## Crystals with the fluorite structure and their calculated product of resistivity and mean free path, Drude plasma energy and elastic constant C11

The table below lists the product of resistivity and mean free path, Drude plasma energy and elastic constant C11 of 10 crystals with the fluorite structure. All values were calculated with r2SCAN in the unnamed plane-wave code.

```
crystal  resistivity × mean free path (×10⁻¹⁶ Ω m²)  Drude plasma energy (eV)  C11 (GPa)
LaH2                                          17.41                     3.966       94.1
ScH2                                          12.64                     4.850      181.2
LuH2                                          13.94                     5.266      165.7
NiSi2                                         13.71                     5.389      207.8
PtSn2                                         14.61                     5.894      150.9
IrSn2                                         12.07                     5.984      183.8
AgSn2                                          9.01                     8.360       78.1
ZnIn2                                          9.37                     8.604       71.9
AlGa2                                          8.00                     9.358       65.6
LiGa2                                          7.24                     9.518       48.8
```

In most cases, a higher elastic constant C11 goes together with a lower Drude plasma energy. A comparison of IrSn2 with LaH2 runs against this tendency: IrSn2 has a higher elastic constant C11 (183.8 GPa against 94.1 GPa), and yet its Drude plasma energy, 5.984 eV, is higher than the 3.966 eV of LaH2. The elastic constant C11 ranges from 48.8 GPa for LiGa2 to 207.8 GPa for NiSi2.